Volumes per atom of crystals of space group P-1

Calculated volumes per atom of 17 crystals of space group P-1. Method PBE, program VASP 6.6.1. The mean atomic mass is not calculated but taken from the formula.

| crystal | mean atomic mass (u) | volume per atom (Å³) |
|---|---|---|
| B2C | 11 | 7.6 |
| LiF | 13 | 8.3 |
| H6C3NO | 7 | 9.5 |
| LiBe | 8 | 10.6 |
| CaYC2N2 | 30 | 13.7 |
| NaH | 12 | 14.1 |
| HfBe2Si2 | 51 | 14.2 |
| Os | 190 | 14.3 |
| Ir | 192 | 15.4 |
| YAuC2N2 | 56 | 16.1 |
| SnO | 67 | 18.9 |
| Sr4SnN4 | 58 | 19.8 |
| Cd2S | 86 | 22.7 |
| PdPt3Se8 | 110 | 24.0 |
| WCl4F2 | 52 | 28.6 |
| Bi6Te | 197 | 35.8 |
| NaSr | 55 | 48.6 |

Crystals with a higher mean atomic mass mostly have a larger volume per atom. Os and WCl4F2 go against this. Os has the higher mean atomic mass (190 u against 52 u) but a smaller volume per atom (14.3 Å³ against 28.6 Å³). Averaged over the 4 crystals that contain carbon, volume per atom is 11.7 Å³. The remaining crystals average 21.2 Å³. Volume per atom is largest for NaSr (48.6 Å³) and smallest for B2C (7.6 Å³).

PBE usually gives volumes slightly larger than measured, and so densities slightly too low. These calculations do not show whether all of these crystals can be made. Some exist only on paper.